The table lists the density, formation energy and lattice parameter c of 9 crystals of the WC type, calculated with MACE-MPA-0 in MACE. Mean atomic masses are obtained from the formula and are not results of the calculations.

```
crystal,mean atomic mass (u),density (g/cm³),formation energy (eV/atom),c (Å)
NiAu,127.83,14.35,0.208,4.364
NiPt,126.89,15.47,-0.010,4.265
TaS,106.50,11.45,-0.762,3.318
MoAs,85.44,8.88,-0.202,3.282
CrP,41.48,5.69,-0.448,2.890
WC,97.93,15.89,-0.120,2.874
MoC,53.98,8.72,-0.084,2.854
BP,20.89,3.21,0.990,2.789
CrC,32.00,6.50,0.054,2.614
```

WC has the highest density in the table, and BP has the lowest density. Where the density is higher, the mean atomic mass is usually higher too. The trend does not hold for WC and NiAu. Although the density of WC is higher (15.89 g/cm³ compared with 14.35 g/cm³), its mean atomic mass is lower, at 97.93 u against 127.83 u. The volume per atom of NiAu, 14.80 Å³, exceeds that of WC, 10.23 Å³. This accounts for the lower density of NiAu, even though its atoms are heavier. In the series CrC 6.50 g/cm³, MoC 8.72 g/cm³, WC 15.89 g/cm³, the density rises at each step down the group.